We calculate the ionisation energy, band gap and electron affinity of 7 films that contain gold with PBE, running SIESTA 5.4.2, and collect the results in this table. Before these calculations, we relax all crystal structures with PBEsol.

| crystal | crystal structure | film | ionisation energy (eV) | band gap (eV) | electron affinity (eV) |
|---|---|---|---|---|---|
| Au2O3(010) | Fdd2 | 12.8 Å | 6.32 | 0.2 | 6.111 |
| InAuSe2(11-20) | R3m | 4.3 Å | 5.47 | 1.9 | 3.596 |
| MgTiAu2Ge2(11-20) | R3m | 4.3 Å | 4.41 | 0.2 | 4.160 |
| LuAuSn(110) | half-Heusler | 4.6 Å | 3.58 | 0.4 | 3.203 |
| AlAuO2(11-20) | R-3m | 8.7 Å | 4.56 | 0.7 | 3.821 |
| InAuSb2(11-20) | P3m1 | 6.4 Å | 4.56 | 0.2 | 4.395 |
| YAuPb(110) | half-Heusler | 4.8 Å | 3.57 | 0.5 | 3.087 |

The data show a tendency for the ionisation energy to follow the electron affinity, so crystals with a larger electron affinity mostly show a higher ionisation energy. MgTiAu2Ge2(11-20) breaks the pattern relative to InAuSe2(11-20). Its electron affinity is larger (4.160 eV against 3.596 eV), while its ionisation energy is lower (4.41 eV against 5.47 eV).